Calculated values of mean nearest-neighbour distance and band gap across crystals of space group Cm

For 10 crystals of space group Cm, the table reports the mean nearest-neighbour distance and band gap. All entries come from r2SCAN+rVV10 calculations that we run in VASP.

```
crystal        mean nearest-neighbour distance (Å)  band gap (eV)
Al3GaB2N6                                     1.64          2.451
Na4SeS5                                       2.45          1.318
Na4Se5S                                       2.58          0.902
GeSnTe2                                       2.89          0.495
Al2GaInSbAsP2                                 2.46          0.331
Al2GaInSb2P2                                  2.50          0.329
NbMo2S6                                       2.41          0.000
TaW3S8                                        2.41          0.000
ReMo2S6                                       2.38          0.000
Nb2Sn2Se3S5                                   2.52          0.000
```

The largest mean nearest-neighbour distance belongs to GeSnTe2 (2.89 Å) and the smallest mean nearest-neighbour distance to Al3GaB2N6 (1.64 Å). No systematic connection between band gap and mean nearest-neighbour distance appears in these data.